Calculated minimum direct gaps of crystals that contain mercury

The table below holds the minimum direct gaps of 7 crystals that contain mercury, obtained from PBEsol+U calculations performed in VASP. Prior relaxation of the structures used PBEsol. The mean atomic mass requires no calculation, as the formula determines it.

| crystal | mean atomic mass (u) | minimum direct gap (eV) |
|---|---|---|
| CaMg2Hg3O6 (C2/m) | 65.54 | 2.3 |
| BaMg2Hg3O6 (C2/m) | 73.64 | 2.1 |
| Mg2ZnHg3O6 (C2/m) | 67.65 | 1.9 |
| Mg2CdHg3O6 (C2/m) | 71.57 | 1.6 |
| Ga2HgS4 (I-4) | 66.90 | 1.6 |
| TiHgO3 (Imma) | 59.29 | 1.3 |
| MgZnHgTe3 (Imm2) | 112.18 | 0.7 |

Across these crystals, the mean atomic mass does not follow the minimum direct gap in any evident way. Among these crystals, the minimum direct gap of CaMg2Hg3O6 is largest, at 2.3 eV. That of MgZnHgTe3 is smallest, at 0.7 eV.